Electronic permittivity and effective hole mass computed for crystals that contain zinc

For 19 crystals that contain zinc, the electronic permittivity and effective hole mass were calculated at the PBEsol level using the unnamed plane-wave code. The results are collected in the following table.

| crystal | structure | electronic relative permittivity | hole mass (mₑ) |
|---|---|---|---|
| CaZnSi2O6 | C2/c | 3.31 | 2.394 |
| Sr2MgZnF8 | P4/mmm | 2.44 | 2.027 |
| Li2ZnSiSe2S2 | C2 | 5.35 | 1.102 |
| SrZn2O3 | Immm | 4.65 | 1.003 |
| Mg2ZnC3N6 | C2/m | 3.90 | 0.974 |
| MgZn2C3N6 | C2/m | 4.44 | 0.841 |
| ZnPbSeS | R3m | 8.05 | 0.607 |
| ZnBeS2 | Pmc2_1 | 5.75 | 0.574 |
| ZnH4SeN2 | P2_1 | 4.46 | 0.538 |
| Ta2ZnCd3N6 | C2/m | 11.65 | 0.537 |
| MgZnCd2S4 | Pm | 5.57 | 0.456 |
| Zn3Be2SeS4 | I-4m2 | 5.97 | 0.412 |
| MgZn4S5 | Imm2 | 5.65 | 0.409 |
| TiZnN2 | P3m1 | 12.26 | 0.405 |
| MgZn5Se2S4 | P3m1 | 6.11 | 0.380 |
| Mg2Zn2CdSe5 | I-4m2 | 6.28 | 0.347 |
| Zn2SeS | R3m | 6.74 | 0.305 |
| MgZn2Te3 | Imm2 | 7.72 | 0.248 |
| MgZn5Te6 | Pmm2 | 8.39 | 0.212 |

The electronic permittivity ranges from 2.44 for Sr2MgZnF8 to 12.26 for TiZnN2. A larger effective hole mass mostly goes with a lower electronic permittivity in this table. The trend does not hold for every pair. ZnPbSeS has the larger effective hole mass (0.607 mₑ against 0.409 mₑ), yet its electronic permittivity is higher than that of MgZn4S5 (8.05 against 5.65). A further exception is Ta2ZnCd3N6. Its effective hole mass is larger than that of MgZn5Se2S4 (0.537 mₑ against 0.380 mₑ), yet its electronic permittivity is higher (11.65 against 6.11). Although the effective hole mass of ZnH4SeN2 (0.538 mₑ) nearly equals that of Ta2ZnCd3N6 (0.537 mₑ), the electronic permittivity differs clearly, 4.46 for ZnH4SeN2 and 11.65 for Ta2ZnCd3N6.